# Computed formation energy, density and mean nearest-neighbour distance across crystals that contain cobalt

Below are 20 crystals that contain cobalt with their formation energy, density and mean nearest-neighbour distance, each calculated in VASP using PBEsol. Calculations like these leave open whether each crystal can actually be made. Some are purely hypothetical.

```
crystal,structure,formation energy (eV/atom),density (g/cm³),mean nearest-neighbour distance (Å)
MnCoPt,I4mm,-0.02,13.58,2.467
CoAsO3,R3c,-1.03,5.84,1.902
LaCoP3,C2/m,-0.53,4.75,2.274
AlCo6P4,P-6m2,-0.68,6.99,2.241
Co4Rh3Ru5,C2,0.07,11.75,2.526
Co7Pd2Sn3,P3m1,0.00,10.15,2.497
CoNiPt2Ge4,Pm,-0.44,11.42,2.378
AlCo4SiO8,F-43m,-1.61,5.21,1.795
AlInCo4B4,Cmmm,-0.26,7.37,2.004
Fe7Co4Ni3,P4mm,0.03,8.68,2.422
Fe3Co4Ni5,Pmm2,-0.04,9.12,2.453
CoSb2,Pnnm,-0.22,8.55,2.516
Mn2FeCo,P4/mmm,0.05,8.59,2.411
Fe2Co3Pd3,P4mm,-0.01,10.24,2.505
Y2MnCo2Ni,Pmma,-0.19,7.63,2.614
Al3Co4SiGe4,I-42m,-0.31,6.19,2.383
Co4Si3Ge,Pmc2_1,-0.53,7.01,2.271
GdCo5,P6/mmm,-0.06,9.48,2.466
Fe5CoNi2B8,Pm,-0.43,7.32,1.949
Al6CoNi2,P-31m,-0.27,4.64,2.435
```

Of all entries, Y2MnCo2Ni has the largest mean nearest-neighbour distance, 2.614 Å, and AlCo4SiO8 the smallest, 1.795 Å. Across the table, mean nearest-neighbour distances and formation energies mostly rise together. Not every pair follows the rule. The mean nearest-neighbour distance of CoSb2 is larger than that of Mn2FeCo, 2.516 Å against 2.411 Å, yet its formation energy, -0.22 eV/atom, is lower than that of Mn2FeCo, 0.05 eV/atom.